Mean nearest-neighbour distance and maximum zone-centre phonon frequency without LO shift for a set of crystals of space group P4/nmm

For 14 crystals of space group P4/nmm, we calculated the mean nearest-neighbour distance and maximum zone-centre phonon frequency without LO shift with MACE-MPA-0 as implemented in MACE.

\begin{tabular}{lrr}
\hline
crystal & mean nearest-neighbour distance (Å) & max. phonon at Γ, no LO shift (cm⁻¹) \\
\hline
TlAgTe & 3.1065 & 97.55 \\
CaZr2Pb2 & 3.0976 & 143.54 \\
CaTa2Pb2 & 2.9705 & 168.90 \\
CsCuCl2 & 2.6643 & 218.68 \\
Lu2BiAs & 2.7618 & 219.34 \\
CeAsP & 2.8160 & 225.96 \\
CoPd2IrGe2 & 2.4234 & 272.17 \\
ThP2 & 2.8460 & 286.49 \\
MgSnP & 2.5730 & 294.46 \\
NbPtSiP & 2.6125 & 303.18 \\
LaFeSi & 2.5540 & 341.64 \\
TiWSi4 & 2.6080 & 400.74 \\
CsSnP & 2.7735 & 409.78 \\
CrSbN & 1.9690 & 493.34 \\
\hline
\end{tabular}

There is a tendency for the maximum zone-centre phonon frequency without LO shift to be lower where the mean nearest-neighbour distance is larger. CsSnP and CoPd2IrGe2 run against this tendency. CsSnP has the larger mean nearest-neighbour distance of the two (2.7735 Å against 2.4234 Å), yet its maximum zone-centre phonon frequency without LO shift is higher (409.78 cm⁻¹ against 272.17 cm⁻¹). The largest mean nearest-neighbour distance in the table belongs to TlAgTe, at 3.1065 Å, and the smallest mean nearest-neighbour distance to CrSbN, at 1.9690 Å. With mean nearest-neighbour distance values of 2.7618 Å and 2.7735 Å, Lu2BiAs and CsSnP are close in mean nearest-neighbour distance. Their maximum zone-centre phonon frequency without LO shift values, 219.34 cm⁻¹ and 409.78 cm⁻¹, are clearly apart.